The table below lists the calculated minimum direct gap and effective electron mass of 9 crystals of space group R3. All values were obtained with PBEsol in CP2K. The crystal structures used here had been relaxed beforehand with a different method, PBE.

| crystal | minimum direct gap (eV) | electron mass (mₑ) |
|---|---|---|
| MgZn3Cd2O6 | 0.5 | 0.11 |
| MgZnSn2O6 | 1.8 | 0.21 |
| MgZnSi2O6 | 4.3 | 0.35 |
| MgHf2ZnO6 | 4.3 | 0.40 |
| Mg2HfSiO6 | 4.8 | 0.49 |
| Mg2ZrSiO6 | 4.7 | 0.77 |
| LiNb2HO6 | 3.2 | 1.67 |
| Mg2TiSiO6 | 3.4 | 1.98 |
| LiV2HO6 | 2.4 | 2.16 |

The effective electron mass ranges from 0.11 mₑ for MgZn3Cd2O6 up to 2.16 mₑ for LiV2HO6. No clear connection between the effective electron mass and the minimum direct gap emerges from these values.